Calculated formation energy, density and volume per atom of crystals that contain tellurium

Listed below are 7 crystals that contain tellurium with their formation energy, density and volume per atom, as computed with PBE+D3(BJ) in CP2K 2026.2.

```
crystal     structure  formation energy (eV/atom)  density (g/cm³)  volume per atom (Å³)
BiTe3             R3m                       0.025             7.59                 32.36
GaAgTe2          Ama2                      −0.145             5.81                 30.91
HgTe      zinc blende                      −0.201             7.66                 35.59
HgCdTe2           R3m                      −0.219             6.66                 35.44
LiAgTe   half-Heusler                      −0.516             5.84                 22.97
KAlTe2         I4/mcm                      −0.807             4.29                 31.06
K8Te3Se         Pm-3m                      −1.044             2.54                 42.15
```

BiTe3 has the highest formation energy in the table, 0.025 eV/atom. The lowest value, −1.044 eV/atom, belongs to K8Te3Se. In general, the formation energy is higher where the density is higher. HgCdTe2 and GaAgTe2 are one exception. HgCdTe2 has the higher density of the two, 6.66 g/cm³ compared with 5.81 g/cm³, while its formation energy, −0.219 eV/atom, is lower than that of GaAgTe2, −0.145 eV/atom.